### Computed values of electron affinity and band gap, films with (110) faces

For 11 films with (110) faces, we calculated the electron affinity and band gap with PBE, using Quantum ESPRESSO. The results are collected in the following table.

| crystal | crystal structure | film | electron affinity (eV) | band gap (eV) |
|---|---|---|---|---|
| KCl(110) | rock salt | 13.5 Å | 1.466 | 4.3 |
| LaOF(110) | half-Heusler | 6.1 Å | 1.122 | 3.3 |
| CaO(110) | rock salt | 5.1 Å | 1.907 | 1.4 |
| AlAs(110) | – | 12 Å, As at the surface | 4.285 | 1.0 |
| LiI(110) | rock salt | 12.8 Å | 2.157 | 3.8 |
| Mg7Zn2O9(110) | – | 14 Å, Zn at the surface | 4.414 | 1.3 |
| GaAs(110) | zinc blende | 16.3 Å | 4.162 | 0.7 |
| SiC(110) | zinc blende | 6.2 Å, H-capped | 2.706 | 2.5 |
| GeO2(110) | rutile | 6.3 Å | 6.281 | 1.8 |
| In3P2N(110) | – | 13 Å, N at the surface | 4.610 | 0.2 |
| InAs(110) | – | 13 Å, As at the surface | 4.366 | 0.5 |

The band gap and the electron affinity tend to move in opposite directions: where the band gap is larger, the electron affinity is usually smaller. An exception: GeO2(110) has a band gap of 1.8 eV and GaAs(110) one of 0.7 eV, so the band gap of GeO2(110) is larger. Even so, the electron affinity of GeO2(110) (6.281 eV) is larger than that of GaAs(110) (4.162 eV). If you take only the 3 crystals that contain arsenic, the mean band gap is 0.7 eV, compared with 2.3 eV for the rest. The largest band gap in the table belongs to KCl(110), with 4.3 eV, and the smallest to In3P2N(110), with 0.2 eV.